Below are 10 crystals of space group P3m1. We calculated their lattice parameter a and density with WC, using ABINIT. The column with mean atomic mass is not a result of the calculations. It follows directly from the formula.

| crystal | a (Å) | density (g/cm³) | mean atomic mass (u) |
|---|---|---|---|
| AlBN2 | 2.84 | 3.3 | 16.5 |
| ScBN2 | 3.05 | 3.5 | 20.9 |
| In3BN4 | 3.34 | 6.5 | 51.4 |
| GaIn3N4 | 3.45 | 6.7 | 58.8 |
| GaBP2 | 3.49 | 3.8 | 35.6 |
| GaAlP2 | 3.85 | 3.2 | 39.7 |
| CdZnS2 | 3.93 | 4.6 | 60.5 |
| Si5Sn | 3.97 | 3.2 | 43.2 |
| AlGa2SbAs2 | 4.12 | 4.9 | 73.0 |
| Al2SbAs | 4.17 | 4.0 | 62.7 |

As a rule, a higher mean atomic mass comes with a larger lattice parameter a. There may be exceptions. Not all crystals follow it. In3BN4 has a higher mean atomic mass than GaBP2, 51.4 u versus 35.6 u. Its lattice parameter a, however, is smaller: 3.34 Å versus 3.49 Å. AlBN2 has the smallest lattice parameter a of all entries. Al2SbAs has the largest lattice parameter a. Group the crystals by whether they contain nitrogen. The 4 that do have a mean lattice parameter a of 3.17 Å. Those that do not have a mean of 3.92 Å.